**Selected crystals of space group P2_1/c and their calculated formation energy and band gap**

Listed below are 14 crystals of space group P2_1/c together with their formation energy and band gap. These quantities were computed with PBE, and the calculations were run in SIESTA 5.4.2. The mean atomic mass follows from the formula of each compound and is included for reference, not as a calculated result.

```
crystal    formation energy (eV/atom)  mean atomic mass (u)  band gap (eV)
Ag2Te                         −0.0335                   114          0.000
ZnSb4                          0.1094                   110          0.000
CoSb2                         −0.0462                   101          0.000
BaGa2As2                      −0.7264                    85          1.177
LuTaO4                        −3.3430                    70          3.706
LaTaO4                        −3.3869                    64          3.425
ScTaO4                        −3.3292                    48          3.639
Na2TaSbO6                     −2.0492                    44          2.534
NbRuO4                        −1.9165                    43          0.000
SnSe2O6                       −0.7314                    41          2.870
Y2TiNiO6                      −2.9629                    38          1.202
GeSe2O6                       −0.7056                    36          3.003
TiSe2O6                       −1.2915                    34          2.415
TiO2                          −3.0898                    27          2.304
```

With formation energies of −0.7264 eV/atom and −0.7314 eV/atom, BaGa2As2 and SnSe2O6 are nearly alike in this respect. Their band gaps, however, are 1.177 eV and 2.870 eV respectively. A higher formation energy is, for the most part, accompanied by a smaller band gap.

A counterexample is provided by GeSe2O6 and Y2TiNiO6. With a formation energy of −0.7056 eV/atom, GeSe2O6 exceeds the −2.9629 eV/atom of Y2TiNiO6 in this respect, yet its band gap is larger: 3.003 eV, as opposed to 1.202 eV for Y2TiNiO6. A comparison of averages gives a mean band gap of 2.510 eV for the 10 crystals that contain oxygen, against 0.294 eV for all other entries. With PBE, computed band gaps tend to fall below those obtained by measurement.